### Computed band gaps for a set of crystals that contain selenium

Using CP2K 2026.2 at the LDA level, the band gaps were computed for 7 crystals that contain selenium, and the table below reports them. A prior relaxation with PBE+D3(BJ) provided the crystal structures on which these calculations are based. The mean atomic mass is taken from the chemical formula and does not depend on the calculations.

| crystal | structure | mean atomic mass (u) | band gap (eV) |
|---|---|---|---|
| In6TeSe2S3 | Cm | 89.2 | 0.165 |
| GeSe2 | CdI2 type | 76.9 | 0.000 |
| ZrSnSe4 | P2/m | 87.6 | 0.000 |
| Mo2Te2SeS | P3m1 | 93.0 | 0.268 |
| MoTeSe | P3m1 | 100.8 | 0.376 |
| VSe2 | P6_3/mmc | 69.6 | 0.000 |
| In8Se5S3 | P3m1 | 88.1 | 0.193 |

The 3 crystals that contain tellurium have a mean band gap of 0.270 eV, while the remaining crystals average 0.048 eV. Comparing the columns shows that a higher mean atomic mass mostly accompanies a larger band gap, even if the pattern has exceptions. Not every pair fits the tendency. The band gap of In8Se5S3 (0.193 eV) is larger than that of In6TeSe2S3 (0.165 eV), but the mean atomic mass of In8Se5S3, 88.1 u, is lower than the 89.2 u found for In6TeSe2S3.